Densities of states near the Fermi level of crystals that contain gold

This table gives calculated values of the densities of states near the Fermi level for 19 crystals that contain gold, obtained with WC in GPAW 26.7.0. Structural relaxation preceded the calculations and was done with PBEsol. Unlike the calculated properties, the mean atomic mass requires nothing beyond the formula.

| crystal | DOS within 0.2 eV of the Fermi level (states/eV per atom) | mean atomic mass (u) |
|---|---|---|
| Ce2AuO4 (I4/mmm) | 1.69 | 77 |
| Ni3Au3Sn2 (Amm2) | 0.60 | 126 |
| Ni4AgAuSn2 (R3m) | 0.58 | 97 |
| AuSn3 (I4/mmm) | 0.46 | 138 |
| Au3Pd3Sn2 (Amm2) | 0.46 | 143 |
| In2Au3Pd2Sn3 (P2/m) | 0.40 | 139 |
| InNi2AuBi (P3m1) | 0.38 | 128 |
| In4Au (Ccce) | 0.37 | 131 |
| Au2Sn (P6_3/mmc) | 0.35 | 171 |
| InAuO (P4/mmm) | 0.34 | 109 |
| Cu3AuSn4 (P2/m) | 0.32 | 108 |
| Zn2CuAuGe2 (R3m) | 0.31 | 89 |
| CuAu2 (P6_3/mmc) | 0.29 | 152 |
| Ag3Au3Sn2 (Pm) | 0.28 | 144 |
| Cu3Au3Sn2 (Amm2) | 0.27 | 127 |
| Ag3Au (Cu3Au type) | 0.26 | 130 |
| AgAu2 (P6_3/mmc) | 0.25 | 167 |
| NaAu2 (cubic Laves) | 0.23 | 139 |
| In2Cu3Au (P-6m2) | 0.21 | 103 |

Knowing the density of states near the Fermi level of a crystal in this table does not allow a useful estimate of its mean atomic mass. Ce2AuO4 has the highest density of states near the Fermi level in the table (1.69 states/eV per atom). The lowest density of states near the Fermi level is found for In2Cu3Au (0.21 states/eV per atom).